Mean nearest-neighbour distance, transverse speed of sound and longitudinal speed of sound in crystals of space group Imm2 that contain cobalt

The values in the following table are the mean nearest-neighbour distance, transverse speed of sound and longitudinal speed of sound of 10 crystals of space group Imm2 that contain cobalt. I obtained them from PET-OMat-S calculations carried out in UPET.

| crystal | mean nearest-neighbour distance (Å) | transverse speed of sound (km/s) | longitudinal speed of sound (km/s) |
|---|---|---|---|
| CoCuAg | 2.59 | 2.01 | 4.3 |
| CoPdPt | 2.66 | 2.28 | 4.4 |
| CoNiPt | 2.57 | 2.59 | 4.6 |
| Fe2CoNi | 2.48 | 2.26 | 4.9 |
| CoNiCu2 | 2.48 | 2.73 | 5.4 |
| Co3Re | 2.50 | 2.94 | 5.5 |
| CoNiRu | 2.51 | 3.39 | 5.9 |
| CoNiIrSi6 | 2.34 | 2.60 | 6.0 |
| CoIrRuSi6 | 2.33 | 3.01 | 6.1 |
| MnFe2Co | 2.45 | 3.79 | 6.3 |

On the whole, the longitudinal speed of sound is lower where the mean nearest-neighbour distance is larger. Compare CoNiRu and Fe2CoNi. Although the mean nearest-neighbour distance of CoNiRu (2.51 Å) is larger than that of Fe2CoNi (2.48 Å), the longitudinal speed of sound of CoNiRu (5.9 km/s) is higher than that of Fe2CoNi (4.9 km/s). The mean nearest-neighbour distance ranges from 2.33 Å for CoIrRuSi6 to 2.66 Å for CoPdPt.